Below are the calculated mean nearest-neighbour distance and formation energy of 9 crystals that contain yttrium. All values come from PET-OMat-S calculations in UPET 0.3.1.

| crystal | structure | mean nearest-neighbour distance (Å) | formation energy (eV/atom) |
|---|---|---|---|
| YSc2N3 | C2/c | 2.27 | −1.857 |
| YScAlN3 | Amm2 | 2.14 | −1.405 |
| YAl5N6 | R3 | 1.93 | −1.403 |
| ThYP4 | Pmn2_1 | 2.73 | −1.012 |
| YAlGa2N4 | Pm | 1.96 | −0.908 |
| Y2NiSi3 | P-6m2 | 2.55 | −0.714 |
| YMn2Si2 | I4/mmm | 2.50 | −0.657 |
| YMg2 | P6_3/mmc | 3.15 | −0.084 |
| YSc | R-3m | 3.41 | 0.076 |

As a tendency, the formation energy is higher for the crystals with a larger mean nearest-neighbour distance. YSc2N3 and YAl5N6 run against this tendency. The mean nearest-neighbour distance is 2.27 Å for YSc2N3 and 1.93 Å for YAl5N6, but the formation energy of YSc2N3, −1.857 eV/atom, is lower than that of YAl5N6, −1.403 eV/atom. YSc shows the largest mean nearest-neighbour distance in the table, 3.41 Å, while YAl5N6 shows the smallest, 1.93 Å.